### Calculated values: density, lattice parameter a and minimum direct gap of crystals with the cubic perovskite structure

The following table gives calculated density, lattice parameter a and minimum direct gap for 16 crystals with the cubic perovskite structure. The calculations used WC as implemented in GPAW. The mean atomic mass is given by the composition alone and requires no calculation of the crystal.

| crystal | mean atomic mass (u) | density (g/cm³) | a (Å) | minimum direct gap (eV) |
|---|---|---|---|---|
| BaLiF3 | 40.25 | 5.302 | 3.98 | 6.6 |
| SrZrO3 | 45.37 | 5.372 | 4.12 | 3.6 |
| LaGaO3 | 51.33 | 7.201 | 3.90 | 3.5 |
| YGaO3 | 41.33 | 6.114 | 3.83 | 3.4 |
| LiCdCl3 | 45.14 | 2.815 | 5.11 | 2.7 |
| GeSnO3 | 47.87 | 6.213 | 4.00 | 2.4 |
| CaTiO3 | 27.19 | 3.960 | 3.85 | 2.3 |
| PbZrO3 | 69.28 | 8.148 | 4.13 | 2.3 |
| CsCdCl3 | 70.33 | 4.157 | 5.20 | 2.3 |
| SrTiO3 | 36.70 | 5.138 | 3.90 | 2.2 |
| TiGeO3 | 33.70 | 4.930 | 3.84 | 2.1 |
| RbNbO3 | 45.27 | 5.779 | 4.02 | 1.9 |
| BaTiO3 | 46.64 | 6.131 | 3.98 | 1.9 |
| HfGeO3 | 59.82 | 7.354 | 4.07 | 1.8 |
| PbTiO3 | 60.61 | 8.331 | 3.92 | 1.6 |
| CsSnI3 | 126.46 | 4.473 | 6.17 | 0.2 |

The lattice parameter a ranges from 3.83 Å for YGaO3 to 6.17 Å for CsSnI3. The lattice parameter a and the mean atomic mass tend to rise together in this table. LiCdCl3 has a larger lattice parameter a than PbTiO3 (5.11 Å against 3.92 Å), yet its mean atomic mass is lower, at 45.14 u against 60.61 u. The mean lattice parameter a is 3.96 Å for the 12 crystals that contain oxygen and 5.12 Å for all other crystals in the table.